**Data set of crystals that contain gallium with formation energy and minimum optical phonon frequency**

Each row holds one of 9 crystals that contain gallium, together with its formation energy and minimum optical phonon frequency. The values come from PBEsol calculations run in Quantum ESPRESSO.

| crystal | structure | formation energy (eV/atom) | min. optical phonon at Γ (cm⁻¹) |
|---|---|---|---|
| GaTlAsP | R3m | -0.052 | 43.42 |
| GaIn2Sb2P | I-4m2 | -0.101 | 43.09 |
| AlGaInP3 | P3m1 | -0.370 | 56.85 |
| AlGa2As2P | P3m1 | -0.378 | 55.43 |
| TiGaAu | half-Heusler | -0.432 | 181.95 |
| ScGa5N6 | P-4m2 | -0.758 | 86.42 |
| GaB2N3 | Imm2 | -0.912 | 277.56 |
| InGaZnO4 | R3m | -1.721 | 86.35 |
| GaF3 | R-3c | -2.670 | 132.41 |

At the top end of the formation energy range stands GaTlAsP with -0.052 eV/atom. The bottom end is GaF3 with -2.670 eV/atom. As a tendency, formation energy drops as minimum optical phonon frequency grows. Entries with a higher minimum optical phonon frequency generally show a lower formation energy. For TiGaAu and InGaZnO4 the tendency is reversed: minimum optical phonon frequency 181.95 cm⁻¹ against 86.35 cm⁻¹, formation energy -0.432 eV/atom against -1.721 eV/atom, so TiGaAu has the higher minimum optical phonon frequency but the higher formation energy. The 4 crystals that contain phosphorus have a mean formation energy of -0.225 eV/atom. For the others, the mean is -1.299 eV/atom.